Summary of degree of spin polarisation near the Fermi level and maximum atomic spin moment for crystals that contain ruthenium

For 9 crystals that contain ruthenium we calculated the degree of spin polarisation near the Fermi level and maximum atomic spin moment with PW91 in VASP. The values are set out in the following table. The geometries used here are those obtained from an earlier relaxation with PBE. Mean atomic mass is included for reference. It is set by the formula and is not a calculated quantity.

| crystal | degree of spin polarisation (%) | max. spin moment of an atom (μB) | mean atomic mass (u) |
|---|---|---|---|
| Sr2HfRuO6 (C2/m) | 95.24 | 1.395 | 55 |
| MnRuO3 (R3c) | 92.24 | 3.261 | 41 |
| HfRuPb2O6 (C2/m) | 90.95 | 1.366 | 79 |
| Ba2RuSnO6 (P4/mmm) | 42.56 | 1.370 | 59 |
| CoPtRu2Si4 (Pm) | 21.21 | 0.359 | 71 |
| MnNi3Pt3Ru (P4mm) | 14.15 | 3.499 | 115 |
| CuAuPtRu (Pmm2) | 7.26 | 0.409 | 139 |
| Ba2RuO4 (I4/mmm) | 3.18 | 0.233 | 63 |
| CoRu (Cmmm) | 2.45 | 0.788 | 80 |

The data suggest that the degree of spin polarisation near the Fermi level is generally lower for crystals with a higher mean atomic mass. Compare HfRuPb2O6 with Ba2RuO4: mean atomic mass 79 u against 63 u, degree of spin polarisation near the Fermi level 90.95 % against 3.18 %. Here the higher mean atomic mass comes with a higher degree of spin polarisation near the Fermi level, contrary to the tendency. HfRuPb2O6 and CoRu have nearly the same mean atomic mass (79 u and 80 u) but clearly different degrees of spin polarisation near the Fermi level (90.95 % and 2.45 %).